**Table of Poisson's ratio and Debye temperature for crystals of space group P-43m that contain nitrogen**

The table lists the Poisson's ratio and Debye temperature of 9 crystals of space group P-43m that contain nitrogen, as calculated with PBEsol in VASP. Values of the mean atomic mass derive from the formula rather than from the calculations.

```
crystal,mean atomic mass (u),Poisson's ratio,elastic Debye temperature (K)
B4AsN3,20.02,0.1604,1227
Mg4TiN4,22.35,0.2530,735
Sc3GaN4,32.58,0.3647,475
Al4AsN3,28.11,0.2974,619
Sc3AlN4,27.23,0.3596,537
H4BrN,16.32,0.2708,336
Ga4AsN3,49.48,0.2740,482
B4As3N,35.25,0.1612,782
In4AsN3,72.03,0.3426,300
```

A tendency is seen for the Debye temperature to be lower in crystals whose Poisson's ratio is higher. An exception is Sc3AlN4: its Poisson's ratio is higher than that of H4BrN (0.3596 against 0.2708), yet its Debye temperature is higher (537 K against 336 K). In addition, Sc3GaN4 deviates from the tendency when compared with In4AsN3. Its Poisson's ratio is higher (0.3647 compared with 0.3426), whereas its Debye temperature is higher than that of In4AsN3 (475 K compared with 300 K). The Poisson's ratio of B4AsN3 (0.1604) is close to that of B4As3N (0.1612), while the Debye temperature differs markedly: 1227 K against 782 K.